Calculated formation energy, volume per atom and bulk modulus of crystals of space group P4/mmm

The table below lists formation energy, volume per atom and bulk modulus for 8 crystals of space group P4/mmm, all calculated at the PBE+D3 level with CP2K.

| crystal | formation energy (eV/atom) | volume per atom (Å³) | bulk modulus (GPa) |
|---|---|---|---|
| K4HI3 | −1.298 | 40.7 | 11.70 |
| NaLaSbI | −1.313 | 33.8 | 39.02 |
| NaLaAsI | −1.409 | 30.5 | 43.85 |
| NaLaPI | −1.385 | 29.4 | 47.07 |
| SrLi4Se2I2 | −1.459 | 27.5 | 25.12 |
| GaAlAs2 | −0.154 | 18.8 | 79.73 |
| GaAlP2 | −0.226 | 16.5 | 97.62 |
| GaAlN2 | −0.715 | 9.0 | 240.49 |

- Crystals with a higher bulk modulus mostly have a smaller volume per atom, though not in every case.
- For NaLaAsI and SrLi4Se2I2, things go the other way: NaLaAsI leads in bulk modulus with 43.85 GPa against 25.12 GPa, but its volume per atom is larger, at 30.5 Å³ compared with 27.5 Å³.
- Going down the group in GaAlN2 9.0 Å³, GaAlP2 16.5 Å³, GaAlAs2 18.8 Å³, the volume per atom increases every time.